# Films with (10-10) faces: minimum direct gap, electron affinity and ionisation energy

The table lists the minimum direct gap, electron affinity and ionisation energy of 9 films with (10-10) faces. All values were calculated with PBE0@PBE in GPAW. The structures come from an earlier relaxation with PBEsol.

```
crystal,crystal structure,film,minimum direct gap (eV),electron affinity (eV),ionisation energy (eV)
GaIn3N4(10-10),–,"12 Å, Ga at the surface",1.47,4.994,6.46
Ga3AsP2(10-10),–,"10 Å, As at the surface",2.56,3.162,5.48
GaP(10-10),wurtzite,6.6 Å,3.06,3.211,6.08
Zn2SeS(10-10),P6_3mc,16.8 Å,3.38,3.243,6.62
CdS(10-10),wurtzite,3.6 Å,3.66,3.072,6.73
MgZnO2(10-10),R-3m,3.5 Å,3.87,3.317,7.17
AlInO3(10-10),P6_3/mmc,5.6 Å,3.90,3.757,7.66
Rb2LiRhCl6(10-10),P-3m1,6.0 Å,4.16,2.582,6.74
BeO(10-10),wurtzite,4.7 Å,7.77,0.837,8.61
```

Of all entries, BeO(10-10) has the largest minimum direct gap (7.77 eV) and GaIn3N4(10-10) the smallest minimum direct gap (1.47 eV). There is a clear tendency here. Where the minimum direct gap is larger, the ionisation energy is usually higher too. Compare Ga3AsP2(10-10) and GaIn3N4(10-10). The minimum direct gap is 2.56 eV for Ga3AsP2(10-10) and 1.47 eV for GaIn3N4(10-10), so Ga3AsP2(10-10) has the larger minimum direct gap. Still, its ionisation energy of 5.48 eV is lower than the 6.46 eV of GaIn3N4(10-10). Averaged over the 3 crystals that contain oxygen, the minimum direct gap is 5.18 eV. For the others it is 3.05 eV.